For 13 crystals of four elements, the table shows the formation energy and volume per atom. These were obtained from PBE+U calculations in VASP 6.6.1.

```
crystal            formation energy (eV/atom)  volume per atom (Å³)
VAl2P3O12 (C2)                          −2.96                 14.17
InFeCu2F7 (Imma)                        −2.09                 14.15
RbSrFeO3 (Cmce)                         −2.20                 17.58
NaYMn3O8 (P3m1)                         −2.19                 11.74
Ba3NbMnO7 (Aea2)                        −2.98                 15.35
VFeCuO4 (C222_1)                        −1.74                 11.37
HfMnPb2O6 (P4mm)                        −2.30                 13.24
V3Co2AgO8 (P-1)                         −1.84                 11.57
RbVCuF5 (Imma)                          −2.70                 16.26
Li2MnN2O8 (P4bm)                        −1.01                 11.26
Na4CoSbO5 (Cmcm)                        −1.54                 14.09
Mn3ZnAg2O8 (R-3m)                       −1.47                 11.85
Na6FeB4O10 (P-1)                        −2.40                 13.45
```

The table shows an inverse link. A larger volume per atom mostly comes with a lower formation energy. Na4CoSbO5 and NaYMn3O8 go against this tendency. The volume per atom of Na4CoSbO5 is larger, 14.09 Å³ against 11.74 Å³. Yet its formation energy is higher, −1.54 eV/atom against −2.19 eV/atom. The same holds for InFeCu2F7 and HfMnPb2O6. The volume per atom of InFeCu2F7 is 14.15 Å³, and that of HfMnPb2O6 is 13.24 Å³. So InFeCu2F7 has the larger volume per atom. But the formation energy of InFeCu2F7 is higher, with −2.09 eV/atom against −2.30 eV/atom. Of all crystals in the table, RbSrFeO3 has the largest volume per atom, at 17.58 Å³. The smallest volume per atom belongs to Li2MnN2O8, at 11.26 Å³.